The band gaps shown here for 10 crystals that contain gallium were obtained by calculation, with PBE0 as the method and the unnamed code as the program. The crystal structures were relaxed beforehand with PBE+D3(BJ). The mean atomic mass comes straight from the formula and is not an outcome of the calculations.

\begin{tabular}{lrrr}
\hline
crystal & structure & mean atomic mass (u) & band gap (eV) \\
\hline
Ga3In5Te2Se2S4 & P3m1 & 82.8 & 1.22 \\
GaTe & P-6m2 & 98.7 & 1.46 \\
Ga4TeSeS2 & P3m1 & 68.7 & 1.76 \\
GaIn3TeSe3 & P3m1 & 97.3 & 1.77 \\
AlGa2In9Te3Se9 & P31m & 95.6 & 1.84 \\
Ga3InTeSeS2 & P3m1 & 74.3 & 1.94 \\
GaInSeS & R3m & 73.9 & 2.10 \\
GaSe & P-6m2 & 74.3 & 2.31 \\
GaB3P2N2 & Imm2 & 24.0 & 2.92 \\
GaS & P-6m2 & 50.9 & 2.95 \\
\hline
\end{tabular}

On the whole, crystals with a higher mean atomic mass have a smaller band gap, though there are exceptions. The tendency does not always hold. For Ga3InTeSeS2 the mean atomic mass is 74.3 u, for Ga4TeSeS2 it is 68.7 u. The band gap of Ga3InTeSeS2 is 1.94 eV, which is larger than the 1.76 eV of Ga4TeSeS2.